# Results for crystals of space group P4/mmm: volume per atom, Fermi velocity, density of states near the Fermi level and density

This table gives the volume per atom, Fermi velocity, density of states near the Fermi level and density of 10 crystals of space group P4/mmm. The values are results of calculations with PW91 in Quantum ESPRESSO.

```
crystal,volume per atom (Å³),mean Fermi velocity (×10⁵ m/s),DOS within 0.2 eV of the Fermi level (states/eV per atom),density (g/cm³)
TiTaW2,16.6,4.7,1.2,15.0
TaNbW2,17.0,6.7,0.7,15.7
ZrNbN2,11.5,8.2,0.5,7.7
TaW2Mo,16.5,7.7,0.4,16.3
HfTaCN,11.5,8.8,0.3,13.9
HfTiCN,11.1,6.7,0.3,9.5
ZrTaC2,12.0,7.4,0.3,10.2
ZrHfCN,12.4,8.4,0.2,9.9
ZrSiC2,11.5,6.8,0.2,5.2
ZrTiC2,11.7,4.8,0.2,5.8
```

On the whole, the volume per atom is larger where the density is higher. This is a tendency, not a law. Not every pair follows this. HfTaCN has a density of 13.9 g/cm³, and ZrHfCN one of 9.9 g/cm³. The volume per atom of HfTaCN is smaller, however, at 11.5 Å³ compared with 12.4 Å³. Density is the mean atomic mass divided by the volume per atom. With mass in u and volume in Å³, the quotient is multiplied by 1.6605 to give g/cm³. Of all entries, TaNbW2 has the largest volume per atom (17.0 Å³). At the other end stands HfTiCN, with 11.1 Å³. Of the crystals listed, 3 contain tungsten. Their mean volume per atom is 16.7 Å³. The mean for the remainder is 11.7 Å³.